Listed here are 6 point defects in crystals that contain nitrogen with their change in volume per atom, density of states near the Fermi level and distance to the site's neighbours. These are calculated values, obtained with HSE12s in the unnamed code, not measurements.

| crystal | crystal structure | defect | change in volume (%) | DOS within 0.4 eV of the Fermi level (states/eV per atom) | mean distance to neighbours (Å) |
|---|---|---|---|---|---|
| NbN | WC type | Fe-doped, cell of 36 atoms | -0.61 | 0.080 | 2.25 |
| B7P2N5 | R3m | 14.3% Si | 7.11 | 0.067 | 2.01 |
| WN | WC type | Cd-doped, cell of 36 atoms | 2.04 | 0.303 | 2.32 |
| Ti2InN | P6_3/mmc | Ga-doped, cell of 32 atoms | -1.16 | 0.360 | 2.97 |
| TiN | rock salt | Si-doped, cell of 54 atoms | -0.63 | 0.308 | 1.93 |
| Hf4InN3 | P6_3/mmc | O-doped, cell of 48 atoms | 0.08 | 0.239 | 2.30 |

Among these crystals the change in volume per atom is largest for B7P2N5 with 14.3% Si and smallest for Ga-doped Ti2InN, with values of 7.11 % and -1.16 %. The change in volume per atom and the density of states near the Fermi level tend to run in opposite directions here. Where the change in volume per atom is larger, the density of states near the Fermi level is mostly lower. One exception is Cd-doped WN. Its change in volume per atom is larger than that of Fe-doped NbN (2.04 % against -0.61 %), yet its density of states near the Fermi level is higher (0.303 states/eV per atom against 0.080 states/eV per atom).